**Calculated minimum direct gaps of crystals of space group P3m1**

Calculations with LDA in Quantum ESPRESSO yielded the minimum direct gaps of 14 crystals of space group P3m1, which are listed below. The structures entering these calculations had been optimized with PBEsol. The mean atomic mass was obtained from the formula and not from the calculations.

| crystal | minimum direct gap (eV) | mean atomic mass (u) |
|---|---|---|
| Al2GaN3 | 3.06 | 27.62 |
| YAl5N6 | 2.55 | 25.65 |
| Al2GaP3 | 1.92 | 36.10 |
| Mg6Te5Se | 1.85 | 71.90 |
| YAlGaN3 | 1.84 | 37.94 |
| Sc2AlGa3N6 | 1.74 | 34.18 |
| Ca2AsCl | 1.59 | 47.63 |
| Al2GaAs3 | 0.92 | 58.08 |
| ScIn3N4 | 0.57 | 55.68 |
| SiGe2 | 0.54 | 57.78 |
| ZnCdSe2 | 0.48 | 83.93 |
| AlIn3AsP3 | 0.43 | 67.41 |
| Al2GaSb3 | 0.37 | 81.49 |
| Al2SbAs | 0.20 | 62.66 |

The data indicate an inverse tendency: where the mean atomic mass is higher, the minimum direct gap is mostly smaller. Not all crystals follow this pattern. The mean atomic mass is higher for Mg6Te5Se (71.90 u) than for ScIn3N4 (55.68 u), whereas the minimum direct gap of Mg6Te5Se (1.85 eV) is larger than that of ScIn3N4 (0.57 eV). Along the series Al2GaN3 3.06 eV, Al2GaP3 1.92 eV, Al2GaAs3 0.92 eV, Al2GaSb3 0.37 eV, in which a single element is replaced by its heavier congener, the minimum direct gap falls monotonically.